For 11 crystals of space group Cm that contain sulfur, the mean nearest-neighbour distance and lattice parameter c were calculated with HSE06. The program used was VASP. The table below shows the results.

```json
[
  {"crystal": "Mg5TeSe3S", "mean nearest-neighbour distance (Å)": 2.635, "c (Å)": 8.6969},
  {"crystal": "Mg5TeSe2S2", "mean nearest-neighbour distance (Å)": 2.601, "c (Å)": 8.6101},
  {"crystal": "Na2MgSnSe3S", "mean nearest-neighbour distance (Å)": 2.550, "c (Å)": 7.9137},
  {"crystal": "Mg2TeS", "mean nearest-neighbour distance (Å)": 2.546, "c (Å)": 7.4075},
  {"crystal": "Mg4TeS3", "mean nearest-neighbour distance (Å)": 2.492, "c (Å)": 7.1831},
  {"crystal": "Ag2HgSiTe3S", "mean nearest-neighbour distance (Å)": 2.458, "c (Å)": 7.4444},
  {"crystal": "Au2HgSiTe3S", "mean nearest-neighbour distance (Å)": 2.449, "c (Å)": 7.3388},
  {"crystal": "Cu2HgSnSe3S", "mean nearest-neighbour distance (Å)": 2.418, "c (Å)": 6.9986},
  {"crystal": "Ga4Te2Se3S", "mean nearest-neighbour distance (Å)": 2.417, "c (Å)": 7.3197},
  {"crystal": "Cu2HgSiTe3S", "mean nearest-neighbour distance (Å)": 2.413, "c (Å)": 7.0749},
  {"crystal": "Ga4Te2SeS3", "mean nearest-neighbour distance (Å)": 2.369, "c (Å)": 7.1836}
]
```

In general, the lattice parameter c is larger where the mean nearest-neighbour distance is larger, although there are exceptions. Cu2HgSnSe3S and Ga4Te2SeS3 do not follow this tendency. Cu2HgSnSe3S has the larger mean nearest-neighbour distance (2.418 Å against 2.369 Å), but its lattice parameter c is smaller (6.9986 Å against 7.1836 Å). A further exception is Mg4TeS3 compared with Au2HgSiTe3S. The mean nearest-neighbour distance of Mg4TeS3 is larger (2.492 Å versus 2.449 Å), while its lattice parameter c is smaller (7.1831 Å versus 7.3388 Å). The 5 crystals that contain magnesium have a mean lattice parameter c of 7.9623 Å. The mean for the other crystals is 7.2267 Å. Consider the series Cu2HgSiTe3S 7.0749 Å, Ag2HgSiTe3S 7.4444 Å, Au2HgSiTe3S 7.3388 Å. One element is replaced by the next one down the same group, but the lattice parameter c does not change in one direction only.